Calculated outward shift of the neighbours, density of states near the Fermi level and maximum shift of a host atom of niobium vacancies

Calculations with PBEsol in the unnamed code give the outward shift of the neighbours, density of states near the Fermi level and maximum shift of a host atom for each of the 8 niobium vacancies in the table.

```
crystal        crystal structure                                      defect  mean outward shift of neighbours (Å)  DOS within 0.4 eV of the Fermi level (states/eV per atom)  max. shift of a host atom (Å)
Ba2CaNb4PbO12             I4/mmm                Nb vacancy, cell of 39 atoms                                 0.131                                                      0.154                          0.596
NbS2                           –         Nb vacancy, sheet, cell of 35 atoms                                 0.152                                                      0.654                          0.152
Ta2NbC3                    P-3m1                Nb vacancy, cell of 23 atoms                                 0.027                                                      0.283                          0.102
Nb2AsC                  P6_3/mmc                Nb vacancy, cell of 31 atoms                                −0.023                                                      0.298                          0.080
NbAlCo2                  Heusler                Nb vacancy, cell of 31 atoms                                 0.052                                                      0.611                          0.074
HfTaNb2C4                   P4mm  Nb vacancy (site 1 of 2), cell of 31 atoms                                 0.022                                                      0.285                          0.067
TiNbB4                    P6/mmm                Nb vacancy, cell of 53 atoms                                −0.046                                                      0.198                          0.051
NbCuPd6                   P4/mmm                Nb vacancy, cell of 31 atoms                                −0.005                                                      0.946                          0.023
```

The outward shift of the neighbours ranges from −0.046 Å for the Nb vacancy in TiNbB4 to 0.152 Å for the Nb vacancy in NbS2. As a tendency, a larger outward shift of the neighbours goes with a larger maximum shift of a host atom. A few crystals may depart from it. An exception can be seen in the Nb vacancy in HfTaNb2C4 and the Nb vacancy in Nb2AsC. With an outward shift of the neighbours of 0.022 Å against −0.023 Å, the Nb vacancy in HfTaNb2C4 has the larger outward shift of the neighbours, and still its maximum shift of a host atom is smaller: 0.067 Å against 0.080 Å for the Nb vacancy in Nb2AsC.